For this report, 10 films that contain sulfur were studied. Their electron affinity and minimum direct gap, as calculated with PBEsol in GPAW 26.7.0, are shown in the table. A separate method, PBE, was used to relax the crystal structures before these calculations were made.

\begin{tabular}{lrrrr}
\hline
crystal & crystal structure & film & electron affinity (eV) & minimum direct gap (eV) \\
\hline
PtS(101) & P4\_2/mmc & 18.3 Å & 5.2 & 0.2 \\
AuPS4(100) & I-4 & 9.8 Å & 5.0 & 0.8 \\
ZrGeSO3(001) & – & 11 Å, S at the surface & 5.0 & 1.4 \\
Cd2TeS(110) & – & 9 Å, S at the surface & 4.7 & 0.9 \\
Cd2SeS(11-20) & R-3m & 4.0 Å & 4.3 & 1.1 \\
Zn2SeS(010) & Pmc2\_1 & 13.7 Å & 4.2 & 1.6 \\
BaAg2S2(10-11) & P-3m1 & 13.5 Å & 4.0 & 0.8 \\
Pb3SeS2(110) & I4/mmm & 12.2 Å & 3.4 & 1.1 \\
Mg2SeS(11-20) & P3m1 & 10.4 Å & 3.4 & 2.9 \\
Bi2SO2(101) & I4/mmm & 11.1 Å & 3.2 & 1.7 \\
\hline
\end{tabular}

Among these crystals, the minimum direct gap is largest for Mg2SeS(11-20) (2.9 eV) and smallest for PtS(101) (0.2 eV). As a rough trend, the minimum direct gap is smaller for crystals whose electron affinity is larger. ZrGeSO3(001) and BaAg2S2(10-11) go against this tendency. ZrGeSO3(001) has the larger electron affinity of the two (5.0 eV against 4.0 eV), but its minimum direct gap (1.4 eV) is larger than that of BaAg2S2(10-11) (0.8 eV). Another case that does not fit is the comparison of Zn2SeS(010) with Pb3SeS2(110). Here Zn2SeS(010) reaches a larger electron affinity of 4.2 eV, compared with 3.4 eV for Pb3SeS2(110), and yet its minimum direct gap of 1.6 eV is larger than the 1.1 eV of Pb3SeS2(110).